# Crystals of space group C2/m: maximum zone-centre phonon frequency without LO shift and volume per atom

The table lists the maximum zone-centre phonon frequency without LO shift and volume per atom of 6 crystals of space group C2/m. All values were calculated with PBE in VASP 6.6.1.

```
crystal,"max. phonon at Γ, no LO shift (cm⁻¹)",volume per atom (Å³)
Mg5Te3Se2,221,24.4
Al2O3,806,9.7
ZnGa4CdO8,646,11.3
YScIn2N4,560,13.1
NbW2Si6,398,14.0
Hf3TiO8,779,12.2
```

Volume per atom and maximum zone-centre phonon frequency without LO shift tend to move in opposite directions. Where the volume per atom is larger, the maximum zone-centre phonon frequency without LO shift is usually lower. An example against the trend is Hf3TiO8. Its volume per atom of 12.2 Å³ exceeds the 11.3 Å³ of ZnGa4CdO8. Its maximum zone-centre phonon frequency without LO shift of 779 cm⁻¹ is nonetheless higher than that of ZnGa4CdO8, which is 646 cm⁻¹. Of all crystals listed, Mg5Te3Se2 has the largest volume per atom (24.4 Å³). Al2O3 has the smallest volume per atom (9.7 Å³).